## Table of product of resistivity and mean free path and Drude plasma energy: crystals that contain aluminium

I used VASP with rev-vdW-DF2 to calculate the product of resistivity and mean free path and Drude plasma energy of the 8 crystals that contain aluminium in this table. I did not calculate the mean atomic mass. It is fixed by the formula of each crystal.

| crystal | resistivity × mean free path (×10⁻¹⁶ Ω m²) | Drude plasma energy (eV) | mean atomic mass (u) |
|---|---|---|---|
| NaAl2As2 (R-3m) | 35.252 | 3.08 | 45 |
| AlCo (CsCl type) | 16.910 | 4.03 | 43 |
| AlIr (CsCl type) | 22.754 | 4.40 | 110 |
| AlRh (CsCl type) | 17.023 | 4.89 | 65 |
| AlNi (CsCl type) | 7.298 | 7.25 | 43 |
| Al2Au (antifluorite) | 10.223 | 7.59 | 84 |
| AlRu (CsCl type) | 5.578 | 7.79 | 64 |
| Al2Pt (antifluorite) | 8.286 | 7.93 | 83 |

- Sorting by product of resistivity and mean free path roughly reverses the order by Drude plasma energy, since larger products of resistivity and mean free path tend to come with lower Drude plasma energies.
- An exception is AlIr: its product of resistivity and mean free path is larger than that of AlCo (22.754 ×10⁻¹⁶ Ω m² against 16.910 ×10⁻¹⁶ Ω m²), yet its Drude plasma energy is higher (4.40 eV against 4.03 eV).
- Of all entries, NaAl2As2 comes out with the largest product of resistivity and mean free path (35.252 ×10⁻¹⁶ Ω m²). The smallest product of resistivity and mean free path is that of AlRu, at 5.578 ×10⁻¹⁶ Ω m².